The following table presents the minimum direct gaps of 9 crystals of space group C2/m, as calculated with optB86b-vdW using VASP 6.6.1. Structural relaxation preceded these calculations and was performed with PBE. The column for mean atomic mass is derived from the composition of each crystal rather than from the calculations.

```json
[
  {"crystal": "Ta2O5", "minimum direct gap (eV)": 3.315, "mean atomic mass (u)": 63.13},
  {"crystal": "InCu7O4", "minimum direct gap (eV)": 0.699, "mean atomic mass (u)": 51.97},
  {"crystal": "In2Ge2O7", "minimum direct gap (eV)": 1.738, "mean atomic mass (u)": 44.26},
  {"crystal": "Si2Ge", "minimum direct gap (eV)": 1.077, "mean atomic mass (u)": 42.93},
  {"crystal": "HfTi3O8", "minimum direct gap (eV)": 1.902, "mean atomic mass (u)": 37.51},
  {"crystal": "Sc4AlInN6", "minimum direct gap (eV)": 1.130, "mean atomic mass (u)": 33.81},
  {"crystal": "YSc4AlN6", "minimum direct gap (eV)": 0.688, "mean atomic mass (u)": 31.65},
  {"crystal": "NbAlO4", "minimum direct gap (eV)": 3.713, "mean atomic mass (u)": 30.65},
  {"crystal": "Si3CO8", "minimum direct gap (eV)": 3.297, "mean atomic mass (u)": 18.69}
]
```

The minimum direct gap does not follow the mean atomic mass in any recognizable way across the crystals listed.